This table gives volume per atom and effective electron mass for 9 crystals of space group Imm2. Calculations done in VASP at the LDA level.

\begin{tabular}{lrr}
\hline
crystal & volume per atom (Å³) & electron mass (mₑ) \\
\hline
Hf3Si3N8 & 10.860 & 0.83 \\
MgSc2ZnAl2O8 & 10.376 & 0.47 \\
Zn3Be2Te4Se & 23.750 & 0.38 \\
MgZn2S3 & 19.712 & 0.20 \\
Li2Bi2Se3S & 22.475 & 0.09 \\
AlIn2AsP2 & 23.924 & 0.08 \\
Zn3Cd2Te4Se & 28.258 & 0.07 \\
Cd3TeSeS & 28.030 & 0.05 \\
GaIn2AsP2 & 23.814 & 0.04 \\
\hline
\end{tabular}

Trend: larger volume per atom, smaller effective electron mass. It holds for most rows, not all. Not all pairs follow. For Zn3Cd2Te4Se, volume per atom is 28.258 Å³ and effective electron mass is 0.07 mₑ. For GaIn2AsP2, volume per atom is 23.814 Å³ and effective electron mass is 0.04 mₑ. So the larger volume per atom comes with the larger effective electron mass here. 3 crystals contain tellurium. Their mean volume per atom is 26.679 Å³. The others average 18.527 Å³.